### Crystals of space group Cmcm: longitudinal speed of sound, band gap, bulk modulus and volume per atom

The longitudinal speed of sound, band gap, bulk modulus and volume per atom shown here for 7 crystals of space group Cmcm were not measured but calculated, with PBEsol as implemented in SIESTA.

| crystal | longitudinal speed of sound (km/s) | band gap (eV) | bulk modulus (GPa) | volume per atom (Å³) |
|---|---|---|---|---|
| WO3 | 6.3 | 1.05 | 181 | 13.970 |
| MoO3 | 7.1 | 1.01 | 129 | 14.095 |
| LaCN2F | 5.7 | 2.52 | 109 | 13.051 |
| Si | 8.1 | 0.43 | 80 | 21.827 |
| BiCN2F | 4.2 | 1.40 | 73 | 12.781 |
| Na2SnO3 | 4.9 | 1.81 | 60 | 15.107 |
| Na2PdAs2 | 3.2 | 0.00 | 29 | 22.300 |

- The longitudinal speed of sound and the bulk modulus tended to rise together: where the longitudinal speed of sound was higher, the bulk modulus was usually higher as well.
- A comparison of Si and WO3 gave a contrary result: Si had a higher longitudinal speed of sound (8.1 km/s, against 6.3 km/s for WO3), but its bulk modulus was lower (80 GPa, against 181 GPa).
- Among these crystals, Na2PdAs2 had the lowest bulk modulus (29 GPa) and WO3 the highest (181 GPa).